Minimum direct gap and density of crystals of four elements

The table below lists the minimum direct gap and density of 14 crystals of four elements, all calculated with RPBE in GPAW 26.7.0.

| crystal | structure | minimum direct gap (eV) | density (g/cm³) |
|---|---|---|---|
| HfTiPb2O6 | I4/m | 2.417 | 8.937 |
| TiSnPb2O6 | I4/m | 2.214 | 8.325 |
| ZrTiPb2O6 | I4/m | 2.313 | 7.857 |
| LaAl2BiO6 | Fm-3m | 2.094 | 7.307 |
| Ba2ZrSnO6 | Fm-3m | 3.634 | 6.361 |
| HfSi2GeO8 | Cmm2 | 2.292 | 6.074 |
| K2TaNbO6 | Fm-3m | 1.772 | 5.576 |
| AlInCu2O4 | P-3m1 | 1.199 | 5.488 |
| Si2GeSnO8 | Cmm2 | 1.954 | 5.316 |
| ZrSi2GeO8 | Cmm2 | 2.254 | 4.849 |
| MgPbTeSe | P3m1 | 2.014 | 4.682 |
| ZnCd2SeS2 | P3m1 | 1.096 | 4.598 |
| Al2InSbAs2 | I-4m2 | 0.515 | 4.312 |
| Al2InSbP2 | I-4m2 | 0.900 | 3.738 |

On the whole, the density is higher where the minimum direct gap is larger. An exception is found in Ba2ZrSnO6 and TiSnPb2O6, where the crystal with the larger minimum direct gap, Ba2ZrSnO6 (3.634 eV against 2.214 eV), has the lower density, 6.361 g/cm³ against 8.325 g/cm³.